### Computed surface energy and mean nearest-neighbour distance across films with (11-20) faces

The table below lists the surface energy and mean nearest-neighbour distance of 7 films with (11-20) faces, all calculated with PET-OMat-S in UPET.

| crystal | crystal structure | film | surface energy (J/m²) | mean nearest-neighbour distance (Å) |
|---|---|---|---|---|
| LiAlO2(11-20) | R-3m | 8.4 Å | 2.0 | 1.8877 |
| VAlC2(11-20) | P6_3mc | 8.2 Å | 1.9 | 1.8856 |
| CoNiMoSi3(11-20) | R3m | 3.8 Å | 1.6 | 2.2930 |
| Li4AlCu2Ag(11-20) | R-3m | 6.4 Å | 0.7 | 2.5017 |
| Al3GaInP5(11-20) | R3m | 7.8 Å | 0.7 | 2.3695 |
| In5As2P3(11-20) | R3m | 4.2 Å | 0.4 | 2.5457 |
| SnPbSeS(11-20) | R3m | 8.5 Å | 0.2 | 2.7205 |

In terms of surface energy, SnPbSeS(11-20) sits at the low end with 0.2 J/m² and LiAlO2(11-20) at the high end with 2.0 J/m². There is a rough trend that the mean nearest-neighbour distance is smaller where the surface energy is higher. LiAlO2(11-20) and VAlC2(11-20) go the other way. Although the surface energy of LiAlO2(11-20) (2.0 J/m²) is higher than that of VAlC2(11-20) (1.9 J/m²), the mean nearest-neighbour distance of LiAlO2(11-20) (1.8877 Å) is larger than that of VAlC2(11-20) (1.8856 Å).